# Calculated density, elastic constant C12 and maximum zone-centre phonon frequency without LO shift of crystals of space group P-6m2

This table holds calculated density, elastic constant C12 and maximum zone-centre phonon frequency without LO shift for 7 crystals of space group P-6m2, obtained with PET-OMat-S in UPET 0.3.1. The mean atomic mass needed no calculation beyond the formula.

```
crystal,density (g/cm³),mean atomic mass (u),C12 (GPa),"max. phonon at Γ, no LO shift (cm⁻¹)"
ZnPd4Pb,11.5,116.4,141,195.53
Rb2HfCdSe4,4.5,97.2,37,239.90
TiNbInC,7.1,66.9,64,637.49
KSnAsCl2,3.0,60.7,17,211.39
Ti6GaSb,5.8,59.8,290,266.25
TiAl2Ag,5.2,52.4,70,317.98
NbCrN2,7.4,43.2,148,619.81
```

Where the density was higher, the elastic constant C12 was usually higher too. A counterexample was ZnPd4Pb compared with Ti6GaSb. Its density of 11.5 g/cm³ exceeded the 5.8 g/cm³ of Ti6GaSb, but its elastic constant C12 of 141 GPa was lower than the 290 GPa of Ti6GaSb. For elastic constant C12, the extremes were Ti6GaSb at 290 GPa and KSnAsCl2 at 17 GPa. Whether all of these crystals can be made was not settled by the calculations, and some are known only on paper.